Computed mean nearest-neighbour distance and surface energy of selected films that contain bismuth

For 8 films that contain bismuth, the mean nearest-neighbour distance and surface energy given below were obtained from PET-OMAD-S calculations performed in UPET.

```
crystal           crystal structure    film  mean nearest-neighbour distance (Å)  surface energy (J/m²)
Rb5Sr2Bi3(100)               I4/mmm   8.8 Å                                 3.56                   0.28
Ba2InBi(110)                   Amm2   7.2 Å                                 3.30                   0.36
Bi2Sb2Te5Se(010)                 Cm   8.6 Å                                 2.81                   0.40
Li2Bi2Se3S(100)                Imm2  14.0 Å                                 2.71                   0.27
CuAuSn4Bi4(100)                  C2   9.9 Å                                 2.70                   0.44
Ga2BiSb(11-20)                  R3m   6.7 Å                                 2.67                   0.43
Al3BiAs2(100)                 I-4m2   8.3 Å                                 2.50                   0.58
ZnSiBiAs(11-20)                 R3m   6.2 Å                                 2.44                   0.51
```

Across the table, surface energy and mean nearest-neighbour distance tend to run in opposite directions: crystals with a higher surface energy mostly have a smaller mean nearest-neighbour distance. Ba2InBi(110) and Li2Bi2Se3S(100) depart from this tendency. Ba2InBi(110) has the higher surface energy (0.36 J/m² against 0.27 J/m²), yet its mean nearest-neighbour distance (3.30 Å) is larger than that of Li2Bi2Se3S(100) (2.71 Å). Al3BiAs2(100) has the highest surface energy in the table (0.58 J/m²), and Li2Bi2Se3S(100) the lowest surface energy (0.27 J/m²).